Calculated maximum gap near the Fermi level, distance to the site's neighbours and change in volume per atom for point defects in crystals that contain phosphorus

Listed below are 8 point defects in crystals that contain phosphorus. Their maximum gap near the Fermi level, distance to the site's neighbours and change in volume per atom were calculated in GPAW with LDA.

```
crystal     crystal structure                                                               defect  max. gap near the Fermi level (eV)  mean distance to neighbours (Å)  change in volume (%)
Al3GaP4                    Cc                                                              6.25% C                                 1.3                            2.018                 −3.08
Ga2AsP                  P-4m2                        25% Si, +1% biaxial strain in the (001) plane                                 0.8                            2.304                 −3.65
AlGa3As2P2                 Pm                    16.7% Si, +1.6% biaxial strain in the (001) plane                                 0.6                            2.335                 −1.14
GaP                       R3m  Zn-doped, +1.6% biaxial strain in the (111) plane, cell of 32 atoms                                 0.8                            2.352                 −0.30
Ga6AsP5                  P3m1                                                                5% Ge                                 0.8                            2.391                  0.45
AlP                  wurtzite                                                             12.5% Sn                                 1.1                            2.533                  2.99
Al4AsP3                  Amm2                                                             6.25% Pb                                 0.9                            2.650                  1.99
Al2GaAsP2               I-4m2                                                               25% Pb                                 0.4                            2.686                  6.26
```

- Of all entries, Al2GaAsP2 with 25% Pb has the largest change in volume per atom and Ga2AsP with 25% Si the smallest change in volume per atom, with 6.26 % and −3.65 %.
- Change in volume per atom and distance to the site's neighbours tend to rise together in this table.
- An exception is Al3GaP4 with 6.25% C: its change in volume per atom is larger than that of Ga2AsP with 25% Si (−3.08 % against −3.65 %), yet its distance to the site's neighbours is smaller (2.018 Å against 2.304 Å).